Crystals that contain boron: mean nearest-neighbour distance and density

WC calculations in Quantum ESPRESSO gave the mean nearest-neighbour distance and density listed here for 8 crystals that contain boron. No calculation is needed for the mean atomic mass: the formula gives it.

```
crystal	structure	mean nearest-neighbour distance (Å)	mean atomic mass (u)	density (g/cm³)
RhB	NiAs type	2.122	57	9.415
CoRuB2	P2_1/m	2.064	45	8.754
HfTiB4	P6/mmm	1.994	45	8.217
Ga2BSbAs2	P3m1	2.294	70	5.534
Ti2AlB	P6_3/mmc	2.358	33	3.746
ScBN2	P3m1	1.688	21	3.474
B2PN	Pmc2_1	1.691	17	3.217
CaB6	Pm-3m	1.862	15	2.468
```

Of all entries, Ti2AlB has the largest mean nearest-neighbour distance, at 2.358 Å, while ScBN2 has the smallest, at 1.688 Å. Broadly, mean atomic mass and mean nearest-neighbour distance rise together, so a higher mean atomic mass usually means a larger mean nearest-neighbour distance. The trend fails for RhB against Ti2AlB. With the higher mean atomic mass (57 u against 33 u), RhB has the smaller mean nearest-neighbour distance (2.122 Å against 2.358 Å). A further exception concerns ScBN2 and CaB6. Although the mean atomic mass of ScBN2 is higher (21 u against 15 u), its mean nearest-neighbour distance is smaller (1.688 Å against 1.862 Å).